### Calculated gap between filled and empty levels and outward shift of the neighbours for point defects in crystals that contain gallium

The table below lists the gap between filled and empty levels and outward shift of the neighbours of 11 point defects in crystals that contain gallium, all calculated with PBEsol in Quantum ESPRESSO 7.5.

```
crystal     crystal structure                                               defect  gap between filled and empty levels (eV)  mean outward shift of neighbours (Å)
Zn2Al3GaO8               R-3m  O vacancy (next to 3 Al and 1 Zn), cell of 27 atoms                                      2.08                                −0.088
Al2GaAsP2                P3m1                   P-on-As antisite, cell of 24 atoms                                      1.30                                −0.057
Al2Ga2As3P                 Cm                   As-on-P antisite, cell of 32 atoms                                      1.00                                 0.068
Sc3GaN4                  Pmmm                  Sc-on-Ga antisite, cell of 32 atoms                                      0.30                                 0.017
Al4Ga2As5P               P3m1    As-on-Ga antisite (site 1 of 2), cell of 36 atoms                                      0.27                                 0.132
GaInO3                    R32                         In vacancy, cell of 39 atoms                                      0.03                                 0.145
Al2GaIn3N6               P3m1            N vacancy (site 2 of 6), cell of 35 atoms                                      0.00                                 0.034
Al5GaN6                  P3m1            N vacancy (site 4 of 6), cell of 47 atoms                                      0.00                                −0.042
Ga3InP4                   R3m           Ga vacancy (site 3 of 3), cell of 31 atoms                                      0.00                                −0.121
YScGaN3                  P3m1   N vacancy (next to 3 Sc and 3 Y), cell of 23 atoms                                      0.00                                 0.052
GaInP2                    R3m                         Ga vacancy, cell of 27 atoms                                      0.00                                −0.659
```

The outward shift of the neighbours ranges from −0.659 Å for the Ga vacancy in GaInP2 up to 0.145 Å for the In vacancy in GaInO3. The gap between filled and empty levels and the outward shift of the neighbours do not seem to be connected in any clear way here.